Calculations with r2SCAN in GPAW were carried out for 17 films that contain oxygen, and the resulting minimum direct gap, ionisation energy and electron affinity are collected in the table. Prior to these calculations, the geometries were relaxed using another method, PBE.

\begin{tabular}{lrrrrr}
\hline
crystal & crystal structure & film & minimum direct gap (eV) & ionisation energy (eV) & electron affinity (eV) \\
\hline
HfGeO4(100) & Cmmm & 13.1 Å & 1.469 & 8.3 & 6.8 \\
GeO2(100) & rutile & 6.7 Å & 2.714 & 8.9 & 6.3 \\
Ga2O3(100) & C2/m & 18.2 Å & 2.608 & 7.4 & 4.8 \\
HfSnO4(010) & P2\_1/m & 7.0 Å & 3.467 & 7.5 & 4.1 \\
TiO2(001) & P4\_2/mnm & 5.9 Å & 3.097 & 7.2 & 4.1 \\
Mg3Si3Se2O7(001) & – & 7 Å, Se at the surface & 1.505 & 5.2 & 3.7 \\
ScPO4(110) & I4\_1/amd & 4.7 Å & 4.607 & 8.2 & 3.7 \\
SiO2(100) & – & 8 Å, O at the surface & 5.440 & 9.1 & 3.7 \\
Tl6TeO6(0001) & R-3 & 7.5 Å & 2.121 & 5.8 & 3.7 \\
HfCdO3(001) & C2/m & 21.2 Å & 3.019 & 6.4 & 3.4 \\
AlGaO3(0001) & – & 9 Å, Ga at the surface & 4.168 & 6.9 & 2.7 \\
Li2ZrO3(010) & C2/c & 13.6 Å & 3.462 & 5.6 & 2.2 \\
Y2O3(0001) & P-3m1 & 5.9 Å & 4.695 & 6.7 & 2.2 \\
LiAlO2(11-20) & R-3m & 8.5 Å & 4.195 & 6.1 & 2.0 \\
HfO2(100) & P4\_2/nmc & 9.0 Å & 3.793 & 5.3 & 1.7 \\
Li2O(311) & antifluorite & 12.6 Å & 3.322 & 4.4 & 1.3 \\
Al2GaBiO6(0001) & – & 9 Å, Bi at the surface & 4.107 & 4.8 & 0.7 \\
\hline
\end{tabular}

A larger electron affinity mostly goes together with a higher ionisation energy in this table. A counterexample is given by Mg3Si3Se2O7(001) and Y2O3(0001). Although Mg3Si3Se2O7(001) has the larger electron affinity (3.7 eV against 2.2 eV), a lower ionisation energy is obtained for it (5.2 eV against 6.7 eV). The lowest ionisation energy is obtained for Li2O(311) (4.4 eV) and the highest ionisation energy for SiO2(100) (9.1 eV). When only the 3 crystals that contain lithium are considered, the mean ionisation energy is 5.4 eV. The rest average 7.0 eV.